# Point defects in crystals that contain oxygen: change in volume per atom and maximum atomic spin moment

Here we look at 10 point defects in crystals that contain oxygen. For each one, the table gives the change in volume per atom and maximum atomic spin moment, calculated with PBEsol using GPAW 26.7.0.

```json
[
  {"crystal": "VO2", "crystal structure": "P4_2/mnm", "defect": "Bi-doped, cell of 24 atoms", "change in volume (%)": 6.759, "max. spin moment of an atom (μB)": 1.012},
  {"crystal": "Sr3P2O8", "crystal structure": "R-3m", "defect": "3.12% F", "change in volume (%)": 1.204, "max. spin moment of an atom (μB)": 0.276},
  {"crystal": "GeO2", "crystal structure": "rutile", "defect": "6.25% P", "change in volume (%)": 7.700, "max. spin moment of an atom (μB)": 0.326},
  {"crystal": "ZrO2", "crystal structure": "Ccce", "defect": "Nb-doped, +2% biaxial strain in the (110) plane, cell of 24 atoms", "change in volume (%)": -0.404, "max. spin moment of an atom (μB)": 0.694},
  {"crystal": "BAsO4", "crystal structure": "I-4", "defect": "Ge-doped, cell of 30 atoms", "change in volume (%)": 1.187, "max. spin moment of an atom (μB)": 0.100},
  {"crystal": "MgTiB2O6", "crystal structure": "R-3", "defect": "25% Cu", "change in volume (%)": -0.417, "max. spin moment of an atom (μB)": 0.646},
  {"crystal": "K2NiO2", "crystal structure": "I4/mmm", "defect": "Ba-doped, −1% biaxial strain in the (001) plane, cell of 25 atoms", "change in volume (%)": 0.018, "max. spin moment of an atom (μB)": 1.197},
  {"crystal": "SiO2", "crystal structure": "P3_221", "defect": "11.1% B", "change in volume (%)": -3.961, "max. spin moment of an atom (μB)": 0.140},
  {"crystal": "PdSeO4", "crystal structure": "C2/c", "defect": "25% Ag", "change in volume (%)": -0.487, "max. spin moment of an atom (μB)": 0.388},
  {"crystal": "La2O3", "crystal structure": "P-3m1", "defect": "Ce-doped, cell of 30 atoms", "change in volume (%)": -0.504, "max. spin moment of an atom (μB)": 0.777}
]
```

The crystal with the largest maximum atomic spin moment is Ba-doped K2NiO2 (1.197 μB), and the one with the smallest maximum atomic spin moment is Ge-doped BAsO4 (0.100 μB). The change in volume per atom and the maximum atomic spin moment show no clear connection in these results.